Here we collect 9 crystals that contain selenium and their minimum direct gap and minimum optical phonon frequency. Every value was calculated with PBEsol, using Quantum ESPRESSO 7.5.

```
crystal,structure,minimum direct gap (eV),min. optical phonon at Γ (cm⁻¹)
Mg2TeSe,R3m,1.659,44
KGaSe2,I-42d,1.727,45
AlCdAsSe,R3m,0.993,48
ZnGa2Se4,I-4,1.444,78
ZrSe2,P2_1/c,0.536,51
Pb3TeSe2,P-3m1,0.327,44
ZnPbTeSe,P3m1,0.977,20
NaNbSe2,P6_3/mmc,1.211,39
HgPbSeS,Pmm2,0.899,12
```

- In terms of minimum optical phonon frequency, HgPbSeS sits at the low end with 12 cm⁻¹ and ZnGa2Se4 at the high end with 78 cm⁻¹.
- The minimum optical phonon frequency and the minimum direct gap show no obvious trend against each other in this set.
- Looking at the 3 crystals that contain lead, their minimum optical phonon frequency averages 25 cm⁻¹. The other crystals average 51 cm⁻¹.